# Table of mean nearest-neighbour distance, maximum zone-centre phonon frequency without LO shift and minimum optical phonon frequency for crystals of four elements

For 8 crystals of four elements I calculated the mean nearest-neighbour distance, maximum zone-centre phonon frequency without LO shift and minimum optical phonon frequency with PET-MAD-S 1.6, using UPET, and collected the results below. The mean atomic mass column isn't a calculated result. It follows directly from the formula.

| crystal | structure | mean nearest-neighbour distance (Å) | max. phonon at Γ, no LO shift (cm⁻¹) | min. optical phonon at Γ (cm⁻¹) | mean atomic mass (u) |
|---|---|---|---|---|---|
| CsInTeSe | Pmm2 | 2.89 | 202.5 | 25 | 113.58 |
| Zn2Hg2SeS3 | P3m1 | 2.44 | 315.0 | 21 | 88.39 |
| CsLiMoSe4 | F-43m | 2.64 | 370.9 | −39 | 78.81 |
| Zr3TaSi3Ge | Pm | 2.58 | 414.4 | 110 | 76.44 |
| Al3In3Sb5N | P3m1 | 2.58 | 543.9 | −210 | 87.35 |
| Ga3AsPN | Cm | 2.12 | 571.2 | 78 | 54.85 |
| HfMo4CN4 | Imm2 | 2.13 | 664.5 | −99 | 63.03 |
| YScAg2H8 | I-4 | 1.93 | 1347.3 | 54 | 29.81 |

There is a rough inverse trend. A larger mean nearest-neighbour distance usually comes with a lower maximum zone-centre phonon frequency without LO shift. Zr3TaSi3Ge and Zn2Hg2SeS3 go against this. Zr3TaSi3Ge has the larger mean nearest-neighbour distance of the two (2.58 Å against 2.44 Å), yet its maximum zone-centre phonon frequency without LO shift is higher: 414.4 cm⁻¹ against 315.0 cm⁻¹. The largest mean nearest-neighbour distance belongs to CsInTeSe (2.89 Å), the smallest to YScAg2H8 (1.93 Å).

Phonon frequencies are listed below. The negative ones are imaginary frequencies, which means this form of the structure is not stable.